### Table of minimum direct gap, longitudinal speed of sound and elastic constant C12 for crystals of space group Fd-3m

I ran r2SCAN calculations in the unnamed code for 7 crystals of space group Fd-3m, and the table collects their minimum direct gap, longitudinal speed of sound and elastic constant C12.

```
crystal  minimum direct gap (eV)  longitudinal speed of sound (km/s)  C12 (GPa)
SnSe2                       0.80                               3.497       26.3
SnS2                        1.61                               4.451       31.5
TaAgO3                      1.96                               5.454      105.7
AgNbO3                      1.93                               6.044      101.6
AgSbO3                      0.95                               6.050      106.7
VAgO3                       1.30                               6.338      141.8
AgPO3                       1.44                               7.608      178.8
```

Where the longitudinal speed of sound is higher, the elastic constant C12 is usually higher too. AgNbO3 does not fit the trend. Compared with TaAgO3, its longitudinal speed of sound is higher (6.044 km/s against 5.454 km/s), while its elastic constant C12 is lower (101.6 GPa against 105.7 GPa). Elastic constant C12 ranges from 26.3 GPa for SnSe2 up to 178.8 GPa for AgPO3.